Computed defect formation energy, outward shift of the neighbours and maximum shift of a host atom for point defects in crystals that contain arsenic

Listed below are 11 point defects in crystals that contain arsenic together with their defect formation energy, outward shift of the neighbours and maximum shift of a host atom. These quantities were computed at the MACE-MPA-0 level, and MACE was used for all calculations.

| crystal | crystal structure | defect | defect formation energy (eV) | mean outward shift of neighbours (Å) | max. shift of a host atom (Å) |
|---|---|---|---|---|---|
| CdPbAs2 | I-42d | As-on-Cd antisite, cell of 32 atoms | 0.7 | -0.17 | 0.17 |
| GaInAs2 | P-4m2 | Ga vacancy, cell of 31 atoms | 2.0 | -0.21 | 0.22 |
| AlAs | zinc blende | Al-on-As antisite, cell of 32 atoms | 1.5 | 0.10 | 0.10 |
| Ga3InAs2P2 | Pmm2 | P vacancy (next to 2 Ga and 2 In), +1% biaxial strain in the (001) plane, cell of 31 atoms | 2.1 | -0.36 | 0.59 |
| In4Sb2AsP | P3m1 | Sb-on-P antisite, −0.75% biaxial strain in the (0001) plane, cell of 32 atoms | 0.3 | 0.18 | 0.31 |
| ZrCuSiAs | P4/nmm | Cu-on-As antisite, cell of 32 atoms | 1.5 | -0.02 | 0.06 |
| Al2InAsP2 | Imm2 | As-on-In antisite, cell of 30 atoms | 1.4 | -0.04 | 0.11 |
| Ga2AsN | Cm | As vacancy (site 1 of 4), cell of 31 atoms | 1.3 | -0.09 | 0.34 |
| Al2AsP | Cm | Al vacancy (site 2 of 6), cell of 47 atoms | 3.5 | -0.27 | 0.46 |
| Al2SbAs | P3m1 | Sb vacancy, cell of 35 atoms | 2.5 | -0.34 | 0.64 |
| Ca2AuAs | Immm | Au-on-Ca antisite, −3% biaxial strain in the (110) plane, cell of 32 atoms | 1.7 | -0.04 | 0.18 |

In most cases, the outward shift of the neighbours is smaller where the maximum shift of a host atom is larger. Contrary to this tendency, the Sb-on-P antisite in In4Sb2AsP has a larger maximum shift of a host atom than the As-on-In antisite in Al2InAsP2 (0.31 Å against 0.11 Å), while its outward shift of the neighbours is larger (0.18 Å against -0.04 Å). The outward shift of the neighbours ranges from -0.36 Å for the P vacancy in Ga3InAs2P2 to 0.18 Å for the Sb-on-P antisite in In4Sb2AsP. The defects are considered in the neutral state, with energies given for exchange of atoms with the pure elements.